# Table of minimum direct gaps for crystals that contain nitrogen

Using VASP 6.6.1 with G0W0@PBE, minimum direct gaps were computed for 9 crystals that contain nitrogen, and these values make up the table below. All geometries come from an earlier relaxation with PBE. The mean atomic mass is not a calculated result: it follows directly from the formula.

| crystal | minimum direct gap (eV) | mean atomic mass (u) |
|---|---|---|
| Y2AlInN4 (P-4m2) | 1.5 | 47.0 |
| Ca2NF (P-3m1) | 2.4 | 28.3 |
| GePN3 (Amm2) | 2.4 | 29.1 |
| Sc2AlN3 (P-3m1) | 3.0 | 26.5 |
| Sc2GaN3 (P-3m1) | 3.0 | 33.6 |
| InAlN2 (P4/mmm) | 3.0 | 42.5 |
| Sc2InN3 (P-3m1) | 3.1 | 41.1 |
| AlGa2N3 (P3m1) | 3.4 | 34.7 |
| MgGeN2 (R-3m) | 3.9 | 31.2 |

Reading down the column, MgGeN2 has the largest minimum direct gap, 3.9 eV, and Y2AlInN4 the smallest, 1.5 eV. Comparing mean atomic mass with minimum direct gap row by row, no consistent pattern appears.